Values of band gap on the k-point mesh and net spin moment per atom across crystals of space group R-3

Calculations with r2SCAN in VASP 6.6.1 give the band gap on the k-point mesh and net spin moment per atom of 9 crystals of space group R-3, collected in the table. Before the calculations, each crystal structure was relaxed with PBE+U. Zero stands for any gap under 0.1 eV. The column of mean atomic mass is derived from the formula alone.

```
crystal	gap on the k-point mesh (eV)	mean atomic mass (u)	net moment per atom (μB)
ZrNiO3	2.87	39.6	0.00
MnCdC2O6	2.73	28.7	0.00
Rb2MnI6O18	2.11	47.2	0.11
Sr2CoB6O12	1.85	23.4	0.14
KCoAsO4	1.29	33.8	0.43
MnAgF3	1.15	44.0	0.00
La2CoNiO6	0.73	49.1	0.30
MnNi6Ag6O14	0.00	47.3	0.33
LiTi2Cr6O13	0.00	28.3	0.86
```

In most cases, the net spin moment per atom is smaller where the band gap on the k-point mesh is larger. Rb2MnI6O18 departs from this trend: its band gap on the k-point mesh of 2.11 eV exceeds the 1.15 eV of MnAgF3, yet its net spin moment per atom of 0.11 μB is larger than the 0.00 μB of MnAgF3. Likewise, KCoAsO4 combines a larger band gap on the k-point mesh than La2CoNiO6 (1.29 eV vs. 0.73 eV) with a larger net spin moment per atom (0.43 μB vs. 0.30 μB).